For 15 films that contain niobium, the table reports surface energy and work function. All entries come from PBE calculations run in VASP.

```
crystal	crystal structure	film	surface energy (J/m²)	work function (eV)
Ta2NbC3(010)	Immm	6.7 Å	1.50	3.5
YNbSi4(010)	Amm2	7.3 Å	1.50	4.4
TiNbAl6(010)	C2/m	7.7 Å	1.90	4.4
TiNbInC(11-20)	P-6m2	4.7 Å	2.08	3.8
NbMo(010)	Cmmm	13.8 Å	2.43	4.5
Nb2Se3(010)	P2_1/m	6.9 Å	0.73	4.8
HfTa2NbO8(010)	Imm2	3.5 Å	1.08	5.1
NbW(010)	Cmmm	13.7 Å	2.63	4.6
Hf2NbN3(10-10)	P-3m1	8.3 Å	2.41	4.0
TaNbGa6(010)	C2/m	3.8 Å	1.43	4.2
TiNbGe4(110)	F222	4.4 Å	1.04	4.4
ZrTiNb2N4(010)	C2/m	7.8 Å	2.48	3.3
TaNbRu2(110)	P4/mmm	4.3 Å	2.29	4.3
TaNb2C3(001)	I4/mmm	13.5 Å	1.44	3.6
ScNb(11-20)	WC type	4.6 Å	1.42	3.3
```

Averaged over the 3 crystals that contain carbon, the work function is 3.6 eV. For the rest, it is 4.3 eV. Comparing work function with surface energy across the entries reveals no clear pattern.